### On the density of states near the Fermi level, maximum atomic spin moment and work function of films that contain nickel

For 10 films that contain nickel, the density of states near the Fermi level, maximum atomic spin moment and work function were calculated in VASP with PBEsol, and the table collects the results.

<table>
<tr><th>crystal</th><th>crystal structure</th><th>film</th><th>DOS within 0.2 eV of the Fermi level (states/eV per atom)</th><th>max. spin moment of an atom (μB)</th><th>work function (eV)</th></tr>
<tr><td>Ni2Pd(001)</td><td>C2/c</td><td>4.2 Å</td><td>1.9</td><td>0.8</td><td>5.2</td></tr>
<tr><td>CoNi3(100)</td><td>I4/mmm</td><td>5.2 Å</td><td>1.5</td><td>1.9</td><td>5.0</td></tr>
<tr><td>MnFe2Co3Ni(100)</td><td>–</td><td>10 Å, Mn at the surface</td><td>1.2</td><td>3.5</td><td>4.3</td></tr>
<tr><td>CoNiPt(100)</td><td>P4/nmm</td><td>3.9 Å</td><td>1.4</td><td>1.9</td><td>4.8</td></tr>
<tr><td>Ni2AuPt(110)</td><td>–</td><td>8 Å, Au at the surface</td><td>1.4</td><td>0.7</td><td>5.3</td></tr>
<tr><td>MnCoNi(11-20)</td><td>P3m1</td><td>3.6 Å</td><td>1.3</td><td>3.8</td><td>4.3</td></tr>
<tr><td>MnNi2Sn(110)</td><td>Heusler</td><td>8.4 Å</td><td>0.6</td><td>3.8</td><td>4.5</td></tr>
<tr><td>CoNi2Pd(001)</td><td>–</td><td>9 Å, Co at the surface</td><td>1.5</td><td>1.9</td><td>4.8</td></tr>
<tr><td>Ni2Pt(001)</td><td>–</td><td>10 Å, Pt at the surface</td><td>1.6</td><td>0.7</td><td>5.6</td></tr>
<tr><td>Ni2Cu3(110)</td><td>I4/mmm</td><td>5.3 Å</td><td>1.1</td><td>0.4</td><td>4.9</td></tr>
</table>

Ni2Pd(001) had the highest density of states near the Fermi level, 1.9 states/eV per atom, and MnNi2Sn(110) the lowest, 0.6 states/eV per atom. As a tendency, crystals with a higher density of states near the Fermi level also showed a larger work function. CoNi3(100) and Ni2AuPt(110) went against this. CoNi3(100) had the higher density of states near the Fermi level, 1.5 states/eV per atom against 1.4 states/eV per atom, but its work function, 5.0 eV, was smaller than the 5.3 eV of Ni2AuPt(110). The tendency also failed for MnCoNi(11-20) and Ni2Cu3(110). Here MnCoNi(11-20) was the crystal with the higher density of states near the Fermi level, 1.3 states/eV per atom compared with 1.1 states/eV per atom, and still its work function was smaller than that of Ni2Cu3(110): 4.3 eV against 4.9 eV. Across the table, the 3 crystals that contain manganese had a mean density of states near the Fermi level of 1.0 states/eV per atom, and the others one of 1.5 states/eV per atom.